The table lists the defect formation energy and density of states near the Fermi level of 8 nickel vacancies in crystals that contain silicon, all calculated with PBE in Quantum ESPRESSO.

| crystal | crystal structure | defect | defect formation energy (eV) | DOS within 0.4 eV of the Fermi level (states/eV per atom) |
|---|---|---|---|---|
| NiPtSi | half-Heusler | Ni vacancy, cell of 23 atoms | 1.10 | 0.445 |
| NiSi | P2_13 | Ni vacancy, cell of 31 atoms | 0.25 | 0.396 |
| Co3NiSi4 | R3 | Ni vacancy, cell of 31 atoms | 1.09 | 0.363 |
| CoNi2RuSi8 | P4/mmm | Ni vacancy, cell of 23 atoms | 2.13 | 0.311 |
| NiSi2 | fluorite | Ni vacancy, cell of 23 atoms | 2.25 | 0.299 |
| CoNi3Si8 | Cmmm | Ni vacancy (site 2 of 2), cell of 23 atoms | 2.41 | 0.269 |
| Ni3RuSi8 | Pm-3m | Ni vacancy, cell of 23 atoms | 2.25 | 0.261 |
| CoNiSi4 | P4/mmm | Ni vacancy, cell of 23 atoms | 2.50 | 0.251 |

Sorting the table by defect formation energy shows the density of states near the Fermi level decreasing for the most part. An exception is the Ni vacancy in NiPtSi: its defect formation energy is higher than that of the Ni vacancy in NiSi (1.10 eV against 0.25 eV), yet its density of states near the Fermi level is higher (0.445 states/eV per atom against 0.396 states/eV per atom). Of the crystals in the table, the Ni vacancy in NiPtSi has the highest density of states near the Fermi level, at 0.445 states/eV per atom, and the Ni vacancy in CoNiSi4 the lowest, at 0.251 states/eV per atom. The defects considered carry no charge. Their energies are stated for atoms exchanged with the pure elements.